Calculated band gap, effective electron mass, effective hole mass and mean nearest-neighbour distance for crystals that contain lithium

The table lists the band gap, effective electron mass, effective hole mass and mean nearest-neighbour distance of 7 crystals that contain lithium, calculated with PBEsol in VASP. The band gaps given here were calculated with PBEsol and are therefore usually smaller than measured ones.

| crystal | structure | band gap (eV) | electron mass (mₑ) | hole mass (mₑ) | mean nearest-neighbour distance (Å) |
|---|---|---|---|---|---|
| LiI | wurtzite | 4.32 | 0.3 | 0.897 | 2.74 |
| Li2CuCl3 | P-3m1 | 2.35 | 0.4 | 2.484 | 2.52 |
| CaLi4Ta4PbO14 | Cmmm | 2.09 | 0.4 | 1.028 | 2.03 |
| Li2CdSnS4 | I-42m | 1.86 | 0.2 | 0.557 | 2.42 |
| LiIn2AgS4 | I-4 | 1.24 | 0.2 | 0.452 | 2.44 |
| LiSbTe2 | Fd-3m | 0.90 | 0.2 | 0.393 | 2.99 |
| RbNaLi2Se4 | P-3m1 | 0.54 | 0.5 | 0.881 | 2.77 |

- Of the crystals listed, LiI has the largest band gap, 4.32 eV, and RbNaLi2Se4 has the smallest, 0.54 eV.
- Sorted by effective hole mass, the crystals fall roughly into the same order by band gap. A larger effective hole mass usually comes with a larger band gap.
- RbNaLi2Se4 and LiIn2AgS4 run against this tendency. Although the effective hole mass of RbNaLi2Se4 is larger, 0.881 mₑ as against 0.452 mₑ, its band gap (0.54 eV) is smaller than that of LiIn2AgS4 (1.24 eV).
- LiI and RbNaLi2Se4 have nearly the same effective hole mass (0.897 mₑ and 0.881 mₑ) but clearly different band gaps (4.32 eV and 0.54 eV).